### Films that contain silicon: ionisation energy, surface energy and mean nearest-neighbour distance

Calculations with r2SCAN in VASP gave the ionisation energy, surface energy and mean nearest-neighbour distance of the 10 films that contain silicon in this table.

| crystal | crystal structure | film | ionisation energy (eV) | surface energy (J/m²) | mean nearest-neighbour distance (Å) |
|---|---|---|---|---|---|
| MgSiO3(11-20) | R3c | 9.7 Å | 6.760 | 1.40 | 1.731 |
| Y2Si2O7(010) | P2_1/c | 5.4 Å | 6.407 | 1.24 | 1.729 |
| SiN2(001) | Pa-3 | 4.4 Å | 5.968 | 2.35 | 1.592 |
| V2SiS2N2(11-20) | P-6m2 | 6.0 Å | 5.664 | 1.54 | 1.952 |
| ZnSiAsP(010) | Cc | 7.7 Å | 5.539 | 0.87 | 2.294 |
| MgSiAs2(110) | I-42d | 8.4 Å | 5.377 | 0.74 | 2.380 |
| TiSi3C4(11-20) | P3m1 | 7.8 Å | 4.790 | 2.39 | 1.849 |
| Si3Ge4C(11-20) | P3m1 | 9.4 Å | 4.724 | 0.69 | 2.201 |
| Ti2PdPtSi2(100) | Pmn2_1 | 3.8 Å | 4.567 | 2.14 | 2.495 |
| La3SiI5(001) | P-1 | 9.1 Å | 3.994 | 0.09 | 3.003 |

Crystals with a larger mean nearest-neighbour distance mostly have a lower ionisation energy. MgSiO3(11-20) breaks this tendency: its mean nearest-neighbour distance is larger than that of SiN2(001) (1.731 Å against 1.592 Å), yet its ionisation energy is higher (6.760 eV against 5.968 eV). The ionisation energy ranges from 3.994 eV for La3SiI5(001) to 6.760 eV for MgSiO3(11-20).